### Density of states near the Fermi level and net spin moment per atom across films with (110) faces

Using Quantum ESPRESSO 7.5 at the PBE level, we have calculated the density of states near the Fermi level and net spin moment per atom of 14 films with (110) faces, and the table below sets them side by side.

| crystal | crystal structure | film | DOS within 0.2 eV of the Fermi level (states/eV per atom) | net moment per atom (μB) |
|---|---|---|---|---|
| CrAu4(110) | I4/m | 9.2 Å | 0.5 | 0.802 |
| MnZn2Cu(110) | P4/mmm | 3.8 Å | 0.7 | 0.951 |
| FeRh(110) | CsCl type | 4.3 Å | 0.7 | 2.166 |
| CoGe(110) | CsCl type | 8.3 Å | 0.8 | 0.303 |
| TiCo(110) | CsCl type | 10.5 Å | 0.8 | 0.159 |
| AlFe(110) | – | 8 Å, Al at the surface | 0.9 | 0.751 |
| Zr2Fe3Rh5(110) | – | 11 Å, Zr at the surface | 1.0 | 1.192 |
| CoNiB(110) | Fmmm | 7.2 Å | 1.0 | 0.380 |
| Fe3Si(110) | Fm-3m | 4.0 Å | 1.1 | 1.733 |
| Co(110) | fcc | 7.5 Å | 1.1 | 1.733 |
| Ni3Pt2Si(110) | – | 12 Å, Si at the surface | 1.1 | 0.188 |
| FeNi2(110) | I4/mmm | 3.6 Å | 1.2 | 1.485 |
| Ni2AuPt(110) | – | 8 Å, Au at the surface | 1.4 | 0.438 |
| Ni2CuPt(110) | – | 8 Å, Cu at the surface | 1.5 | 0.408 |

For these crystals, knowing the density of states near the Fermi level tells us little about the net spin moment per atom, since the two are not clearly related here. Splitting the table into the 3 crystals that contain platinum and those that do not, we find mean values of the density of states near the Fermi level of 1.3 states/eV per atom and 0.9 states/eV per atom respectively.